## Crystals of space group Pmm2: density and longitudinal speed of sound

We calculated the density and longitudinal speed of sound of 9 crystals of space group Pmm2. The method was PET-OMat-S. The calculations ran in UPET. Unlike the other values, the mean atomic mass is fixed by the formula.

```
crystal	density (g/cm³)	longitudinal speed of sound (km/s)	mean atomic mass (u)
TaNbN2	11.4	7.42	75
TiAlNi6	7.7	5.93	53
FeCoNiCu	8.7	5.40	59
Co2NiRh	9.8	5.35	70
CoNi2Pd	9.7	5.28	71
Ni2PtSi	11.6	4.72	85
Ni3Cu3Sn2	9.2	4.59	76
Fe3CoNi4Pt4	13.4	4.22	103
Cu3TeSe	7.2	3.67	79
```

TaNbN2 has the highest longitudinal speed of sound, with 7.42 km/s. Cu3TeSe has the lowest, with 3.67 km/s. As a rule, a higher mean atomic mass goes with a lower longitudinal speed of sound in this table. The tendency does not hold for TaNbN2 and FeCoNiCu. The mean atomic mass of TaNbN2 is 75 u, that of FeCoNiCu is 59 u. The longitudinal speed of sound of TaNbN2 is 7.42 km/s, that of FeCoNiCu is 5.40 km/s, so it is higher for TaNbN2. Averaged over the 3 crystals that contain copper, the longitudinal speed of sound is 4.55 km/s. Averaged over the others, it is 5.49 km/s. TaNbN2 and Ni3Cu3Sn2 have nearly the same mean atomic mass: 75 u and 76 u. Their longitudinal speeds of sound differ clearly: 7.42 km/s and 4.59 km/s.